**Ionisation energy, electron affinity and band gap of films that contain aluminium**

This page collects calculated values of ionisation energy, electron affinity and band gap for 13 films that contain aluminium. All calculations were carried out in GPAW with LDA. The geometries were taken from an earlier relaxation performed with PBE.

| crystal | crystal structure | film | ionisation energy (eV) | electron affinity (eV) | band gap (eV) |
|---|---|---|---|---|---|
| Al2O3(100) | C2/m | 11.6 Å | 7.28 | 3.01 | 4.266 |
| AlH3(010) | Pnnm | 3.7 Å | 6.11 | 3.25 | 2.859 |
| KAlF4(100) | I-4m2 | 14.6 Å | 9.22 | 3.34 | 5.878 |
| AlN(110) | zinc blende | 7.8 Å | 5.75 | 3.47 | 2.281 |
| AlGaInAs3(11-20) | P3m1 | 4.2 Å | 5.42 | 3.71 | 1.715 |
| AlGaAsN(11-20) | P3m1 | 7.1 Å | 5.03 | 4.19 | 0.845 |
| AlSb(110) | zinc blende | 19.8 Å | 5.03 | 4.36 | 0.670 |
| AlGa2P3(11-20) | P3m1 | 7.8 Å | 5.70 | 4.45 | 1.247 |
| Al3As2N(100) | I-4m2 | 9.4 Å | 4.89 | 4.49 | 0.405 |
| AlGaBiAs(11-20) | R3m | 10.8 Å | 4.73 | 4.53 | 0.200 |
| AlInS3(10-10) | R-3 | 5.5 Å | 6.55 | 4.95 | 1.594 |
| AlGa3AsP3(010) | Cm | 5.9 Å | 5.61 | 5.19 | 0.420 |
| AlGaWO6(100) | P-42_1m | 9.2 Å | 7.86 | 6.56 | 1.302 |

Among the crystals listed, AlGaWO6(100) has the largest electron affinity, at 6.56 eV, while Al2O3(100) has the smallest, at 3.01 eV. Crystals with a larger electron affinity tend to have a smaller band gap, although the trend is not without exceptions. The trend does not hold for AlInS3(10-10) and AlSb(110). Although the electron affinity of AlInS3(10-10) is larger (4.95 eV compared with 4.36 eV), its band gap of 1.594 eV is larger than the 0.670 eV of AlSb(110). A mean electron affinity of 4.77 eV is found for the 6 crystals that contain gallium, against 3.84 eV for all other entries.